### Calculated band gap and mean nearest-neighbour distance of crystals that contain cadmium

Using GPAW 26.7.0, PBEsol calculations were carried out for 10 crystals that contain cadmium. The table holds their calculated band gap and mean nearest-neighbour distance. The mean atomic mass in the table was not a calculated result but followed from the formula.

| crystal | band gap (eV) | mean nearest-neighbour distance (Å) | mean atomic mass (u) |
|---|---|---|---|
| Mg2ZnCdSeS3 (Cm) | 1.98 | 2.4050 | 50.19 |
| ZnCd3S4 (P3m1) | 1.16 | 2.4428 | 66.36 |
| Cd2SeS (I-42d) | 0.72 | 2.5490 | 83.96 |
| Cd5HgS6 (P3m1) | 0.64 | 2.5221 | 79.58 |
| RbYCdN2 (Ima2) | 0.29 | 2.4045 | 62.96 |
| Li8Cd4Pd3Sn (Pm-3m) | 0.00 | 2.6782 | 58.95 |
| CdO (P4_2/mnm) | 0.00 | 2.1543 | 64.20 |
| AlCdNiCu (F-43m) | 0.00 | 2.6136 | 65.41 |
| CdCoO3 (P4/mmm) | 0.00 | 1.9919 | 43.87 |
| Cd6TeSe4S (P3m1) | 0.00 | 2.6173 | 95.83 |

- Across the entries, the mean nearest-neighbour distance and the band gap varied without a clear pattern between them.
- The mean nearest-neighbour distance hardly differed between Mg2ZnCdSeS3 (2.4050 Å) and RbYCdN2 (2.4045 Å), while the band gap did: 1.98 eV against 0.29 eV.
- The mean band gap was 0.90 eV for the 5 crystals that contain sulfur and 0.06 eV for all other entries.